### Data on volume per atom, band gap and density for crystals of space group I4_1/amd

For 8 crystals of space group I4_1/amd, the table reports volume per atom, band gap and density. All entries come from r2SCAN+D3(BJ) calculations run in VASP.

```
crystal  volume per atom (Å³)  band gap (eV)  density (g/cm³)
H2O                     5.910           6.29            1.687
TeI4                   42.734           1.80            4.937
MoO2                   12.877           0.00            5.500
TeCl4                  29.291           3.27            3.054
TeBr4                  34.316           2.62            4.328
ZrSe2                  26.235           0.15            5.257
CuO2                   10.468           0.00            5.052
AuBr                   27.941           2.14            8.227
```

No clear relation between volume per atom and band gap appears in this table. Along the series TeCl4 29.291 Å³, TeBr4 34.316 Å³, TeI4 42.734 Å³, only one element changes, moving down its group, and the volume per atom rises at each step.